Table of density, volume per atom and band gap for crystals that contain hydrogen

The table below gives the density, volume per atom and band gap of 6 crystals that contain hydrogen, calculated with PW91 in ABINIT. The mean atomic mass is not a calculated result but follows from the formula.

```
crystal  structure  density (g/cm³)  volume per atom (Å³)  mean atomic mass (u)  band gap (eV)
ZrH2        I4/mmm             5.60                  9.22                 31.08            0.0
NaH      rock salt             1.39                 14.30                 12.00            3.8
Na3LiH4      Pm-3m             1.28                 12.96                  9.99            3.6
NaLiH2      P4/mmm             1.15                 11.52                  7.99            3.8
NaLi3H4      Pm-3m             1.00                  9.93                  5.98            3.5
LiH      rock salt             0.82                  8.08                  3.97            3.1
```

Without a single exception, a crystal ranked higher by density is also ranked higher by mean atomic mass. The values of density span the interval between LiH, with 0.82 g/cm³, and ZrH2, with 5.60 g/cm³.